# Sheets that contain selenium: minimum direct gap and ionisation energy

For 10 sheets that contain selenium, the minimum direct gap and ionisation energy shown below come from calculations with LDA, run in SIESTA. These values rest on structures that had already been relaxed with a different method, PBE+D3(BJ).

| crystal | form | minimum direct gap (eV) | ionisation energy (eV) |
|---|---|---|---|
| Ga3Te2Se | 2 layers | 1.384 | 5.11 |
| MoSe2 | 3 layers | 1.504 | 5.33 |
| InSe | 4 layers | 1.233 | 5.64 |
| ZrHfSe4 | 4 layers | 0.202 | 5.67 |
| ZrHf2Se6 | 3 layers | 1.141 | 5.68 |
| Zr2HfSe6 | 2 layers | 1.075 | 5.70 |
| ZrSe2 | 4 layers | 0.991 | 5.79 |
| GeSn2Se6 | 3 layers | 0.443 | 6.09 |
| SnSe2 | 3 layers | 0.872 | 6.10 |
| HfSe2 | turned 180°, Se over Hf | 0.974 | 6.39 |

By and large, the larger the minimum direct gap, the lower the ionisation energy. The tendency has exceptions, among them ZrSe2 and ZrHfSe4. Although the minimum direct gap of ZrSe2 is larger, at 0.991 eV against 0.202 eV, its ionisation energy is higher: 5.79 eV against 5.67 eV. HfSe2 and GeSn2Se6 break the pattern too: HfSe2 has the larger minimum direct gap of the two (0.974 eV against 0.443 eV), yet its ionisation energy of 6.39 eV is higher than the 6.09 eV of GeSn2Se6. Looking at minimum direct gap alone, MoSe2 leads with 1.504 eV, and ZrHfSe4 trails with 0.202 eV.